Data on density, formation energy and band gap for crystals of space group Pnma that contain chlorine

The table below holds the density, formation energy and band gap of 9 crystals of space group Pnma that contain chlorine, obtained from PBEsol calculations performed in VASP. Measured band gaps are typically larger than those obtained with PBEsol.

| crystal | density (g/cm³) | formation energy (eV/atom) | band gap (eV) |
|---|---|---|---|
| BiSeCl | 6.5 | -0.6680 | 1.64 |
| CdBiS2Cl | 6.0 | -0.6703 | 1.91 |
| CsPbCl3 | 4.6 | -1.5513 | 3.18 |
| LiClO3 | 2.5 | -0.7853 | 4.83 |
| BaCl2 | 4.1 | -2.6337 | 4.88 |
| CaCl2 | 2.7 | -2.4147 | 5.00 |
| Li2HClO | 1.5 | -1.7239 | 5.16 |
| KClO3 | 2.4 | -0.8530 | 5.55 |
| CsClO3 | 3.3 | -0.8650 | 5.56 |

At the extremes of density lie BiSeCl, with 6.5 g/cm³, and Li2HClO, with 1.5 g/cm³. In most cases, the band gap is smaller where the density is higher. CsClO3 departs from this trend: its density of 3.3 g/cm³ exceeds the 2.5 g/cm³ of LiClO3, yet its band gap of 5.56 eV is larger than the 4.83 eV of LiClO3.